## Calculated values of maximum zone-centre phonon frequency without LO shift, elastic constant C33 and elastic constant C11 for crystals that contain indium

The following table gives calculated values of the maximum zone-centre phonon frequency without LO shift, elastic constant C33 and elastic constant C11 for 16 crystals that contain indium. All calculations were carried out with PBE in VASP.

```
crystal,"max. phonon at Γ, no LO shift (cm⁻¹)",C33 (GPa),C11 (GPa)
InCd (WC type),98.18,45.8,42
InCu (P4/mmm),133.65,84.2,73
In3Ni (P4/mmm),140.83,74.6,78
In2SbAs (P-4m2),184.95,61.3,75
Sc4GaIn (P-6m2),241.21,128.8,121
In5SbAsP3 (R3m),303.32,98.7,72
GaIn3S6 (R3),324.46,110.1,117
NaInF4 (R-3m),453.64,79.6,105
LiInO2 (R-3m),472.05,137.6,224
GaIn2Sb2N (P3m1),474.01,98.6,71
GaInN2 (R-3m),539.17,381.1,272
ScInN2 (P3m1),548.37,162.4,211
In2O3 (R-3c),566.21,197.8,257
Sc2InN3 (P-3m1),600.81,364.6,373
ScGa2InO6 (P-3m1),641.37,253.0,268
YAl2InN4 (P3m1),779.49,271.1,222
```

Of all the crystals listed, YAl2InN4 had the highest maximum zone-centre phonon frequency without LO shift and InCd the lowest. Where the elastic constant C33 was higher, the maximum zone-centre phonon frequency without LO shift was mostly higher too. One exception was Sc4GaIn: its elastic constant C33 was higher than that of NaInF4 (128.8 GPa against 79.6 GPa), yet its maximum zone-centre phonon frequency without LO shift, 241.21 cm⁻¹, was lower than the 453.64 cm⁻¹ of NaInF4. Splitting the table into the 5 crystals that contain nitrogen and the rest gave mean values of the maximum zone-centre phonon frequency without LO shift of 588.37 cm⁻¹ and 323.62 cm⁻¹, respectively.